Crystals of space group R32 that contain oxygen: lattice parameter c, elastic constant C44 and Debye temperature

This table records the lattice parameter c, elastic constant C44 and Debye temperature calculated for 11 crystals of space group R32 that contain oxygen. The unnamed code was used with PBE throughout. The mean atomic mass was taken from the formula and was not calculated.

```
crystal    c (Å)  C44 (GPa)  elastic Debye temperature (K)  mean atomic mass (u)
TaInO3    14.531         25                            238                  68.8
YTlO3     15.545         34                            306                  68.3
Sc4Se3O3  16.959         41                            384                  46.5
YInO3     15.184         56                            429                  50.3
YGaO3     14.464         52                            469                  41.3
GaInO3    14.106         60                            473                  46.5
Sc4S3O3   16.307         51                            494                  32.4
ScInO3    14.646         65                            500                  41.6
YAlO3     13.941         69                            582                  32.8
ScGaO3    14.091         69                            595                  32.5
AlGaO3    13.363         95                            732                  28.9
```

The highest elastic constant C44 in the table, 95 GPa, was found for AlGaO3. The lowest, 25 GPa, was found for TaInO3. Crystals with a higher elastic constant C44 mostly had a higher Debye temperature as well. YInO3 and Sc4S3O3 went against this. With an elastic constant C44 of 56 GPa, YInO3 exceeded Sc4S3O3, at 51 GPa, yet the Debye temperature of YInO3 was 429 K and thus lower than the 494 K of Sc4S3O3. The elastic constant C44 showed no steady trend down the group in the series YAlO3 69 GPa, YGaO3 52 GPa, YInO3 56 GPa, YTlO3 34 GPa. Of the crystals in the table, 4 contain gallium. Their elastic constant C44 averaged 69 GPa, whereas the others averaged 49 GPa.